The following table covers 10 crystals of space group I-4m2 and gives their mean nearest-neighbour distance and density as calculated with MACE-MPA-0 in MACE. The mean atomic mass does not come from the calculations. It follows directly from the formula.

| crystal | mean nearest-neighbour distance (Å) | density (g/cm³) | mean atomic mass (u) |
|---|---|---|---|
| ZrSO | 2.269 | 3.999 | 46.4 |
| Li2CrFeO4 | 2.044 | 4.134 | 23.2 |
| Al3Ga2As5 | 2.477 | 4.201 | 59.5 |
| B3SbP2 | 2.033 | 4.339 | 36.0 |
| Ge2Sn3C | 2.451 | 5.852 | 85.6 |
| ScTaO4 | 2.006 | 5.937 | 48.3 |
| VMnC | 1.970 | 6.265 | 39.3 |
| SnBi2Te4 | 3.125 | 6.958 | 149.6 |
| CeGd2O3 | 2.328 | 7.128 | 83.8 |
| Ta2Nb2CN2 | 2.190 | 11.549 | 84.0 |

A higher mean atomic mass usually goes with a larger mean nearest-neighbour distance in this set. ScTaO4 and Li2CrFeO4 go the other way. ScTaO4 has the higher mean atomic mass, 48.3 u against 23.2 u, and still its mean nearest-neighbour distance is smaller, 2.006 Å against 2.044 Å. Ta2Nb2CN2 also breaks the pattern. It has the higher mean atomic mass (84.0 u against 59.5 u for Al3Ga2As5), yet its mean nearest-neighbour distance is smaller (2.190 Å against 2.477 Å). At 3.125 Å, the mean nearest-neighbour distance of SnBi2Te4 is the largest in the set. VMnC has the smallest, 1.970 Å.